Computed maximum atomic spin moment and density of states near the Fermi level for films with (100) faces

The table lists maximum atomic spin moment and density of states near the Fermi level for 11 films with (100) faces, all computed with HSE06 in the unnamed plane-wave code. Geometries come from an earlier relaxation with PBEsol.

| crystal | crystal structure | film | max. spin moment of an atom (μB) | DOS within 0.2 eV of the Fermi level (states/eV per atom) |
|---|---|---|---|---|
| NbNiGe2(100) | P4/nmm | 11.0 Å | 0.663 | 0.28 |
| Fe2B(100) | I4/mcm | 10.0 Å | 2.954 | 0.24 |
| Al4Co3Ni2Ru3(100) | P2/m | 6.1 Å | 1.806 | 0.29 |
| Zn2AgRu(100) | – | 7 Å, Ag at the surface | 1.378 | 0.27 |
| Ti2GaIn4(100) | – | 10 Å, Ga at the surface | 1.317 | 0.37 |
| Sr2CoCu2S2O2(100) | I4/mmm | 3.8 Å | 2.414 | 0.19 |
| Hf3TiTa2Si4(100) | – | 14 Å, Ti at the surface | 0.567 | 0.38 |
| Ti2Co(100) | I4/mmm | 11.8 Å | 1.627 | 0.41 |
| Zn2CdRu(100) | – | 7 Å, Cd at the surface | 1.000 | 0.21 |
| LiZn2Ru(100) | – | 7 Å, Li at the surface | 1.048 | 0.27 |
| Ta5V3Pd(100) | – | 10 Å, V at the surface | 2.390 | 0.72 |

Sorting by the density of states near the Fermi level does not sort the maximum atomic spin moment in any clear way. The density of states near the Fermi level ranges from 0.19 states/eV per atom for Sr2CoCu2S2O2(100) to 0.72 states/eV per atom for Ta5V3Pd(100).